### Calculated density, band gap and mean nearest-neighbour distance for crystals that contain selenium

Below you'll find the density, band gap and mean nearest-neighbour distance of 14 crystals that contain selenium. Everything was calculated in GPAW at the PBE+D3 level. The mean atomic mass is fixed by the formula alone and isn't an output of the calculations.

```json
[
  {"crystal": "MgZn3Se2S2", "structure": "P3m1", "mean atomic mass (u)": 55, "density (g/cm³)": 4.2, "band gap (eV)": 1.6, "mean nearest-neighbour distance (Å)": 2.3981},
  {"crystal": "Zn3HgSe2S2", "structure": "P3m1", "mean atomic mass (u)": 77, "density (g/cm³)": 5.7, "band gap (eV)": 0.2, "mean nearest-neighbour distance (Å)": 2.4098},
  {"crystal": "Ga2SeS", "structure": "P3m1", "mean atomic mass (u)": 63, "density (g/cm³)": 4.4, "band gap (eV)": 1.1, "mean nearest-neighbour distance (Å)": 2.4228},
  {"crystal": "ZnCdSeS", "structure": "Pmm2", "mean atomic mass (u)": 72, "density (g/cm³)": 5.1, "band gap (eV)": 1.0, "mean nearest-neighbour distance (Å)": 2.4292},
  {"crystal": "GeSeS", "structure": "C2/m", "mean atomic mass (u)": 61, "density (g/cm³)": 4.7, "band gap (eV)": 0.0, "mean nearest-neighbour distance (Å)": 2.4639},
  {"crystal": "Bi2SeO2", "structure": "I4/mmm", "mean atomic mass (u)": 106, "density (g/cm³)": 9.4, "band gap (eV)": 0.5, "mean nearest-neighbour distance (Å)": 2.5210},
  {"crystal": "Cd4SeS3", "structure": "P-43m", "mean atomic mass (u)": 78, "density (g/cm³)": 5.0, "band gap (eV)": 0.9, "mean nearest-neighbour distance (Å)": 2.5486},
  {"crystal": "Cd4Se3S", "structure": "P-43m", "mean atomic mass (u)": 90, "density (g/cm³)": 5.4, "band gap (eV)": 0.7, "mean nearest-neighbour distance (Å)": 2.5808},
  {"crystal": "In2SeS", "structure": "P6_3mc", "mean atomic mass (u)": 85, "density (g/cm³)": 5.0, "band gap (eV)": 0.5, "mean nearest-neighbour distance (Å)": 2.5992},
  {"crystal": "SnSeS", "structure": "C2/m", "mean atomic mass (u)": 77, "density (g/cm³)": 5.1, "band gap (eV)": 0.9, "mean nearest-neighbour distance (Å)": 2.6334},
  {"crystal": "SnSeS", "structure": "P2/m", "mean atomic mass (u)": 77, "density (g/cm³)": 5.1, "band gap (eV)": 0.8, "mean nearest-neighbour distance (Å)": 2.6423},
  {"crystal": "InSe", "structure": "P6_3/mmc", "mean atomic mass (u)": 97, "density (g/cm³)": 5.4, "band gap (eV)": 0.3, "mean nearest-neighbour distance (Å)": 2.6601},
  {"crystal": "InSe", "structure": "R3m", "mean atomic mass (u)": 97, "density (g/cm³)": 5.4, "band gap (eV)": 0.3, "mean nearest-neighbour distance (Å)": 2.6607},
  {"crystal": "Cd2TeSe", "structure": "P-4m2", "mean atomic mass (u)": 108, "density (g/cm³)": 5.7, "band gap (eV)": 0.5, "mean nearest-neighbour distance (Å)": 2.6991}
]
```

Cd2TeSe has the largest mean nearest-neighbour distance here, 2.6991 Å. At the other end is MgZn3Se2S2, with 2.3981 Å. There's a general trend here: the higher the mean atomic mass, the larger the mean nearest-neighbour distance, more or less. It doesn't hold for Bi2SeO2 compared with SnSeS (P2/m). Its mean atomic mass is higher (106 u against 77 u), yet its mean nearest-neighbour distance, at 2.5210 Å, is smaller than that of SnSeS (P2/m), at 2.6423 Å. Zn3HgSe2S2 and GeSeS don't follow it either: Zn3HgSe2S2 has the higher mean atomic mass, 77 u to 61 u for GeSeS, but a mean nearest-neighbour distance of 2.4098 Å, which is smaller than the 2.4639 Å of GeSeS.